### Computed volume per atom, maximum atomic spin moment and band gap on the k-point mesh for crystals that contain manganese

Below are the volume per atom, maximum atomic spin moment and band gap on the k-point mesh of 12 crystals that contain manganese, obtained from PBE+U calculations in VASP. Zero stands for any gap under 0.1 eV.

```
crystal      structure  volume per atom (Å³)  max. spin moment of an atom (μB)  gap on the k-point mesh (eV)
LiMnRhF6        P4_2nm                  12.3                              4.66                           1.7
SrMnPbO4    P2_12_12_1                  16.3                              3.02                           0.7
MnInFeO4          Imma                  12.6                              4.55                           1.6
BaLa2Mn2O7        Cmcm                  13.8                              3.99                           0.0
NaMn3F7           Imma                  13.9                              4.68                           2.5
Sr3Mn2WO9       P6_3mc                  13.4                              4.36                           1.0
Mn4B6O15            P1                  12.1                              3.91                           1.3
Ti2Mn2FeO8        Cmce                  12.0                              4.30                           0.0
Na2Mn5O10          P-1                  12.8                              3.88                           0.0
Li3Mn3O4F4        C2/m                  11.0                              3.93                           0.9
MnCd2FeF10      P2_1/c                  14.9                              4.42                           2.2
MnAlW2O8            Pc                  11.2                              4.57                           2.0
```

At the top of the maximum atomic spin moment scale stands NaMn3F7 with 4.68 μB, at the bottom SrMnPbO4 with 3.02 μB. Crystals with a larger band gap on the k-point mesh tend to have a larger maximum atomic spin moment as well. Mn4B6O15 is an exception: its band gap on the k-point mesh is larger than that of Ti2Mn2FeO8 (1.3 eV against 0.0 eV), yet its maximum atomic spin moment is smaller (3.91 μB against 4.30 μB). Comparing SrMnPbO4 with BaLa2Mn2O7 gives a further deviation, since SrMnPbO4 combines the larger band gap on the k-point mesh (0.7 eV, against 0.0 eV for BaLa2Mn2O7) with the smaller maximum atomic spin moment (3.02 μB, against 3.99 μB). The 9 crystals that contain oxygen have a mean maximum atomic spin moment of 4.06 μB, the others one of 4.59 μB.